For this exercise we take 10 crystals of three elements and tabulate their band gaps, values that were calculated with LAK using VASP. We start from structures that had already been relaxed with HSE06. The mean atomic mass in the table is not a result of the calculations but follows directly from the formula.

```
crystal   structure  band gap (eV)  mean atomic mass (u)
Sc3Ga5N8      I-4m2           2.87                 37.22
SnPbO3       I4/mcm           2.70                 74.78
Cd2SnO4        Pbam           1.42                 58.22
BaAl2O4      P6_322           4.42                 36.47
BiVO4      I4_1/amd           3.20                 53.99
SrTiO3       I4/mcm           2.53                 36.70
TiSi3O8        P3m1           5.02                 21.68
KLi7O4        P-43m           5.09                 12.64
ZnSnP2        I-42d           1.77                 61.51
TiSiO4       P6_3mc           4.84                 23.32
```

Broadly speaking, the crystals with a higher mean atomic mass are those with a smaller band gap, though the link is a tendency rather than a rule. A case that runs against it is SnPbO3, whose mean atomic mass of 74.78 u exceeds the 58.22 u of Cd2SnO4, while its band gap of 2.70 eV is larger than the value for Cd2SnO4, 1.42 eV. Of all the crystals in the table, KLi7O4 has the largest band gap, 5.09 eV, and Cd2SnO4 the smallest, 1.42 eV.